Below are distance to the site's neighbours and change in volume per atom of 10 point defects in crystals that contain barium, all computed with PET-OMat-S using UPET.

```json
[
  {"crystal": "BaO2", "crystal structure": "I4/mmm", "defect": "25% Cl", "mean distance to neighbours (Å)": 3.215, "change in volume (%)": 34.33},
  {"crystal": "BaTe2O6", "crystal structure": "Cmcm", "defect": "K-doped, cell of 36 atoms", "mean distance to neighbours (Å)": 3.103, "change in volume (%)": 0.75},
  {"crystal": "Ba2YInTe5", "crystal structure": "Cmc2_1", "defect": "Sb-doped, cell of 36 atoms", "mean distance to neighbours (Å)": 3.069, "change in volume (%)": 0.01},
  {"crystal": "BaTiSe3", "crystal structure": "P3m1", "defect": "11.1% As", "mean distance to neighbours (Å)": 3.067, "change in volume (%)": -0.21},
  {"crystal": "BaAl4", "crystal structure": "I4/mmm", "defect": "Si-doped, +1.5% biaxial strain in the (001) plane, cell of 25 atoms", "mean distance to neighbours (Å)": 2.658, "change in volume (%)": -0.97},
  {"crystal": "BaSi2", "crystal structure": "Pnma", "defect": "Re-doped, cell of 24 atoms", "mean distance to neighbours (Å)": 2.548, "change in volume (%)": -1.38},
  {"crystal": "BaSrF4", "crystal structure": "R-3m", "defect": "Ca-doped, cell of 24 atoms", "mean distance to neighbours (Å)": 2.501, "change in volume (%)": -1.85},
  {"crystal": "Ba3ZnN2O", "crystal structure": "P4/mmm", "defect": "Ge-doped, cell of 28 atoms", "mean distance to neighbours (Å)": 2.236, "change in volume (%)": 5.26},
  {"crystal": "Ba2CoWO6", "crystal structure": "Fm-3m", "defect": "Cr-doped, cell of 40 atoms", "mean distance to neighbours (Å)": 2.088, "change in volume (%)": -0.86},
  {"crystal": "BaCu2O2", "crystal structure": "I4_1/amd", "defect": "Zn-doped, cell of 30 atoms", "mean distance to neighbours (Å)": 1.829, "change in volume (%)": 1.37}
]
```

Across these crystals, the change in volume per atom says little about the distance to the site's neighbours. With 34.33 %, BaO2 with 25% Cl tops the table in change in volume per atom. At the bottom is Ca-doped BaSrF4, with -1.85 %.